# A comparison of density, minimum optical phonon frequency and maximum zone-centre phonon frequency without LO shift among crystals of two elements

The entries of the following table give the density, minimum optical phonon frequency and maximum zone-centre phonon frequency without LO shift of 9 crystals of two elements, as computed with PBEsol in VASP.

```
crystal   structure  density (g/cm³)  min. optical phonon at Γ (cm⁻¹)  max. phonon at Γ, no LO shift (cm⁻¹)
NiB       NiAs type             6.92                            210.3                                  1017
Al3W         I4/mmm             7.37                            187.4                                   374
ZnCu3    Cu3Au type             8.98                            167.1                                   240
AlCu3        P4/mmm             7.52                            165.1                                   305
BAs        wurtzite             5.23                            130.2                                   701
YGe            Cmcm             6.10                            108.2                                   212
Ta2Nb     CdI2 type            14.29                             96.5                                   171
Cd2Pd        I4/mcm             9.54                             61.3                                   217
Ag3Bi          Pmm2            11.08                             60.2                                   143
```

Sorting the crystals by density reveals a general tendency for the maximum zone-centre phonon frequency without LO shift to be lower where the density is higher. A counterexample is provided by AlCu3, whose density of 7.52 g/cm³ is higher than the 6.10 g/cm³ of YGe, while its maximum zone-centre phonon frequency without LO shift of 305 cm⁻¹ is higher than that of YGe, which is 212 cm⁻¹.